# Computed mean nearest-neighbour distance, density, density of states near the Fermi level and maximum zone-centre phonon frequency without LO shift across crystals of two elements

The mean nearest-neighbour distance, density, density of states near the Fermi level and maximum zone-centre phonon frequency without LO shift of 8 crystals of two elements were computed in the unnamed plane-wave code at the rVV10 level and are listed here.

| crystal | mean nearest-neighbour distance (Å) | density (g/cm³) | DOS within 0.2 eV of the Fermi level (states/eV per atom) | max. phonon at Γ, no LO shift (cm⁻¹) |
|---|---|---|---|---|
| ZrTe2 (R-3m) | 2.936 | 6.037 | 0.3 | 209 |
| TiTe2 (R3m) | 2.822 | 5.895 | 0.7 | 249 |
| SnS2 (P6_3/mmc) | 2.677 | 4.375 | 0.3 | 322 |
| ThN (rock salt) | 2.608 | 11.513 | 0.5 | 346 |
| NiSe2 (CdI2 type) | 2.434 | 6.294 | 0.5 | 246 |
| VS2 (P6_3/mmc) | 2.380 | 3.551 | 0.4 | 404 |
| CrS2 (P-3m1) | 2.370 | 3.634 | 0.7 | 322 |
| NbN (rock salt) | 2.230 | 8.002 | 0.5 | 362 |

In most pairs, the crystal with the higher maximum zone-centre phonon frequency without LO shift has the smaller mean nearest-neighbour distance. Compare SnS2 with NiSe2: the maximum zone-centre phonon frequency without LO shift is 322 cm⁻¹ against 246 cm⁻¹, while the mean nearest-neighbour distance is 2.677 Å against 2.434 Å, so SnS2 has the larger mean nearest-neighbour distance despite the higher maximum zone-centre phonon frequency without LO shift. Averaged over the 3 crystals that contain sulfur, the maximum zone-centre phonon frequency without LO shift is 349 cm⁻¹, against 282 cm⁻¹ for the rest.